We calculate the distance to the site's neighbours and gap between filled and empty levels of 12 point defects in crystals that contain oxygen with PBE in SIESTA and collect the values in the table below.

<table>
<tr><th>crystal</th><th>crystal structure</th><th>defect</th><th>mean distance to neighbours (Å)</th><th>gap between filled and empty levels (eV)</th></tr>
<tr><td>HfO2</td><td>P4_2/nmc</td><td>25% Si, +3% biaxial strain in the (001) plane</td><td>1.71</td><td>3.93</td></tr>
<tr><td>TiO2</td><td>Fd-3m</td><td>Ge-doped, cell of 24 atoms</td><td>1.77</td><td>3.38</td></tr>
<tr><td>CsReO4</td><td>I4_1/amd</td><td>W-doped, cell of 24 atoms</td><td>1.80</td><td>0.04</td></tr>
<tr><td>WO3</td><td>P4/ncc</td><td>25% V</td><td>1.82</td><td>0.00</td></tr>
<tr><td>InHO2</td><td>Pmn2_1</td><td>P-doped, cell of 32 atoms</td><td>1.91</td><td>0.59</td></tr>
<tr><td>Ta2O5</td><td>Cmmm</td><td>12.5% W</td><td>1.96</td><td>0.00</td></tr>
<tr><td>SrZrO3</td><td>cubic perovskite</td><td>V-doped, cell of 40 atoms</td><td>1.98</td><td>0.00</td></tr>
<tr><td>ZrTiO4</td><td>I-4m2</td><td>Nb-doped, cell of 30 atoms</td><td>2.02</td><td>0.00</td></tr>
<tr><td>TiSiO4</td><td>Cmmm</td><td>25% F</td><td>2.10</td><td>0.00</td></tr>
<tr><td>CaH2O2</td><td>–</td><td>12.5% F, sheet</td><td>2.33</td><td>4.11</td></tr>
<tr><td>La3YO6</td><td>Cm</td><td>8.33% N</td><td>2.40</td><td>0.25</td></tr>
<tr><td>ZrO2</td><td>P2_1/c</td><td>S-doped, cell of 24 atoms</td><td>2.58</td><td>3.14</td></tr>
</table>

The table reveals no clear link between the gap between filled and empty levels and the distance to the site's neighbours.